The table lists the maximum gap near the Fermi level and maximum atomic spin moment of 17 point defects in crystals that contain oxygen. All values were calculated with mBJ in VASP 6.6.1. The geometries come from an earlier relaxation with PBE, a separate method.

| crystal | crystal structure | defect | max. gap near the Fermi level (eV) | max. spin moment of an atom (μB) |
|---|---|---|---|---|
| MgZn2CdO4 | Amm2 | 25% Fe | 0.911 | 3.62 |
| TiMoBi2O8 | C2 | Ti-on-Bi antisite (site 2 of 2), cell of 24 atoms | 1.580 | 0.74 |
| NaTeH6O6F | R3 | H interstitial, cell of 31 atoms | 2.214 | 0.22 |
| Hf2SiGeO8 | I-4 | Nb-doped, cell of 24 atoms | 2.377 | 0.86 |
| MgZn4CdO6 | Cm | F interstitial, cell of 25 atoms | 2.627 | 0.16 |
| ZrHfO4 | I-4m2 | Bi-doped, cell of 30 atoms | 2.636 | 0.17 |
| Al3GaO6 | R3 | Pb-doped, cell of 40 atoms | 2.700 | 0.26 |
| LiGeBO4 | I-4 | B vacancy, cell of 34 atoms | 2.789 | 0.66 |
| HfSiO4 | I4_1/amd | 25% Nb | 2.884 | 0.93 |
| ZrO2 | P2_1/c | 25% Nb | 2.912 | 0.88 |
| LuScB2O6 | R-3 | Ti-doped, cell of 40 atoms | 3.082 | 0.91 |
| Mg3ZnO4 | Pm-3m | Mg vacancy, cell of 31 atoms | 3.503 | 0.19 |
| MgO | Pm-3n | H interstitial, cell of 25 atoms | 3.751 | 0.02 |
| ScPO4 | I-4 | Pb-doped, cell of 24 atoms | 4.076 | 0.18 |
| Al2O3 | R-3c | Sn-doped, cell of 40 atoms | 4.230 | 0.41 |
| LiTaO3 | R-3 | Li interstitial, cell of 41 atoms | 4.794 | 0.30 |
| ScAl3O6 | R3 | Zr-doped, cell of 40 atoms | 5.445 | 0.70 |

Sorting these crystals by maximum gap near the Fermi level gives no clear pattern in the maximum atomic spin moment. Among these crystals, the maximum gap near the Fermi level is largest for Zr-doped ScAl3O6 (5.445 eV). It is smallest for MgZn2CdO4 with 25% Fe (0.911 eV). 3 crystals in the table contain scandium. Their mean maximum gap near the Fermi level is 4.201 eV. The mean for the other crystals is 2.851 eV.